# Computed mean nearest-neighbour distance, minimum direct gap, electron affinity and in-plane Young's modulus across single layers

The table below lists the mean nearest-neighbour distance, minimum direct gap, electron affinity and in-plane Young's modulus of 10 single layers. I calculate all values with r2SCAN in VASP.

```
crystal	mean nearest-neighbour distance (Å)	minimum direct gap (eV)	electron affinity (eV)	in-plane Young's modulus (N/m)
As	2.4791	2.42	3.7	59.0
Sb	2.8696	2.01	3.6	35.8
Tl2S	2.9120	1.97	3.1	14.9
CdCl2	2.6521	4.65	3.7	28.0
CrCl3	2.3492	2.70	4.9	39.2
Bi	3.0181	0.87	3.5	27.0
Sc2Ge2S5	2.5971	1.17	5.0	161.1
In2Ge2S5	2.6129	1.20	5.3	62.2
P	2.2442	2.37	4.2	86.4
BiI3	3.0981	3.06	3.9	12.1
```

As a rule, though not a strict one, a crystal with a larger mean nearest-neighbour distance has a lower in-plane Young's modulus. Sc2Ge2S5 and CrCl3 go against this: Sc2Ge2S5 has the larger mean nearest-neighbour distance (2.5971 Å against 2.3492 Å), yet its in-plane Young's modulus is higher, 161.1 N/m against 39.2 N/m.